For this screening we calculated the lattice parameter a, band gap and effective electron mass of 11 crystals of space group I-4 that contain oxygen using PBEsol as implemented in SIESTA 5.4.2, and the results are collected in the table.

```
crystal     a (Å)  band gap (eV)  electron mass (mₑ)
BPO4       4.2815            7.5               1.116
Hf2SiGeO8  4.7898            4.3               1.112
AgSiBO4    4.7534            2.5               0.486
SiGeSn2O8  4.7908            1.1               0.180
AgSnBO4    5.1386            0.4               0.288
ZrHfTi2O8  4.9421            3.1               4.870
LiGeBO4    4.5312            4.4               0.602
LiPbBO4    4.8526            1.3               0.613
NaAgRe2O8  5.3470            2.3               1.439
LiSnBO4    4.7461            2.7               0.551
AgGeBO4    4.8843            1.5               0.373
```

There is a general tendency for a larger band gap to come with a smaller lattice parameter a, with some exceptions. Compare ZrHfTi2O8 with SiGeSn2O8: the band gap is larger for ZrHfTi2O8 (3.1 eV against 1.1 eV), while the lattice parameter a is larger (4.9421 Å against 4.7908 Å). Among these crystals, NaAgRe2O8 has the largest lattice parameter a, at 5.3470 Å, while BPO4 has the smallest lattice parameter a, at 4.2815 Å.